Computed Fermi velocities of crystals that contain silicon

The table summarizes the Fermi velocities computed for 16 crystals that contain silicon, using the LDA method as implemented in SIESTA. Mean atomic masses were obtained from the formulae rather than from the calculations.

| crystal | mean atomic mass (u) | mean Fermi velocity (×10⁵ m/s) |
|---|---|---|
| CaSi2 (R-3m) | 32.08 | 4.178 |
| CaSi (Cmcm) | 34.08 | 3.727 |
| Si2GeC (P-4m2) | 35.20 | 4.910 |
| Li2CdSi (Heusler) | 38.59 | 8.551 |
| FeSi (P6_3/mmc) | 41.97 | 2.302 |
| NiSi (Pmmn) | 43.39 | 5.938 |
| Sc2ZnSi (P4/mmm) | 45.84 | 2.907 |
| VMn2Si (Heusler) | 47.23 | 2.529 |
| Mn2CrSi (Heusler) | 47.49 | 2.345 |
| TiNbSi2 (P4/mmm) | 49.24 | 3.886 |
| SnGeSiC (R3m) | 57.86 | 8.876 |
| SnGeSiC (P3m1) | 57.86 | 7.804 |
| In2SiS (R3m) | 72.45 | 3.653 |
| Mn2ReSi (Heusler) | 81.04 | 2.766 |
| CoPtSiGe (P4mm) | 88.68 | 3.011 |
| W2SiC (R-3m) | 101.94 | 5.233 |

For the crystals considered here, Fermi velocity and mean atomic mass vary largely independently of each other. The upper end of the Fermi velocity range is occupied by SnGeSiC (R3m) (8.876 ×10⁵ m/s) and the lower end by FeSi (2.302 ×10⁵ m/s). For the 4 crystals that contain carbon, the Fermi velocity averages 6.706 ×10⁵ m/s, against 3.816 ×10⁵ m/s for all other entries.